Crystals that contain zinc, calculated formation energy and band gap

Below are formation energy and band gap for 15 crystals that contain zinc. These are calculated values, obtained with r2SCAN in GPAW. Mean atomic mass comes from the chemical formula, not from the calculations.

```
crystal,structure,formation energy (eV/atom),band gap (eV),mean atomic mass (u)
CaZnO2,I4_1/amd,-2.3253,3.024,34.36
ZnCd3Se2S2,Cm,-0.8071,1.408,78.08
Zn8TeSe3S4,P3m1,-0.8601,0.766,63.49
ZnSnAsP,Cc,-0.2769,0.765,72.50
Zn3MoN4,Pmc2_1,-0.2205,0.690,43.51
ZnCd2HgS4,P1,-0.7096,1.222,77.38
ZnP3,R-3m,0.0364,0.000,39.58
ZnSn2Se3,P-3m1,-0.4078,0.000,89.95
MgZnAg6,P4/mmm,-0.0703,0.000,92.11
MgZnAu6,P4/mmm,-0.2558,0.000,158.94
ZnCdIN,R3m,0.1185,0.000,79.67
MgZn2TeSe2,Cmc2_1,-0.9450,1.652,73.43
ZnIn2Te4,I-4,-0.5072,1.361,115.06
Li4ZnP2,R-3m,-0.6626,1.104,22.16
ZnCd2O3,C2/m,-1.0500,0.000,56.37
```

The band gap and the formation energy tend to move in opposite directions in this table. The tendency does not hold for ZnIn2Te4 and ZnCd2O3. Here ZnIn2Te4 has the larger band gap, 1.361 eV against 0.000 eV, but a higher formation energy, -0.5072 eV/atom against -1.0500 eV/atom. Another case is Zn3MoN4 compared with ZnSn2Se3. Zn3MoN4 has the larger band gap of the two, 0.690 eV, while ZnSn2Se3 has 0.000 eV. However, the formation energy of Zn3MoN4 is -0.2205 eV/atom, which is higher than the value for ZnSn2Se3, -0.4078 eV/atom. ZnCdIN and CaZnO2 mark the two ends of the formation energy range. The value is 0.1185 eV/atom for ZnCdIN and -2.3253 eV/atom for CaZnO2.